Computed Fermi velocity and net spin moment per atom of crystals of space group R-3m

Listed here are 16 crystals of space group R-3m together with their Fermi velocity and net spin moment per atom, each obtained from an r2SCAN calculation in the unnamed code. All structures were first relaxed with PBEsol, and the properties were then calculated on those geometries.

| crystal | mean Fermi velocity (×10⁵ m/s) | net moment per atom (μB) |
|---|---|---|
| NbCrN2 | 4.51 | 0.482 |
| CdCoO2 | 0.64 | 0.755 |
| CoW | 4.60 | 0.732 |
| CoRh | 3.52 | 1.176 |
| ErNbC2 | 1.03 | 0.737 |
| CoAg | 5.50 | 0.924 |
| FeCuSe2 | 4.38 | 0.793 |
| LiVSe2 | 0.93 | 0.500 |
| MgCrO2 | 1.45 | 0.966 |
| MgFeO2 | 2.55 | 1.000 |
| NiPd | 4.91 | 0.569 |
| TaCrN2 | 4.96 | 0.480 |
| CoRu | 4.10 | 1.093 |
| MgCuO2 | 1.16 | 0.250 |
| CoPt | 4.50 | 1.104 |
| CoCu | 5.32 | 0.882 |

Across these crystals, knowing the Fermi velocity says little about the net spin moment per atom. No crystal here exceeds CoAg in Fermi velocity, and none falls below CdCoO2, whose value of 0.64 ×10⁵ m/s compares with 5.50 ×10⁵ m/s for CoAg.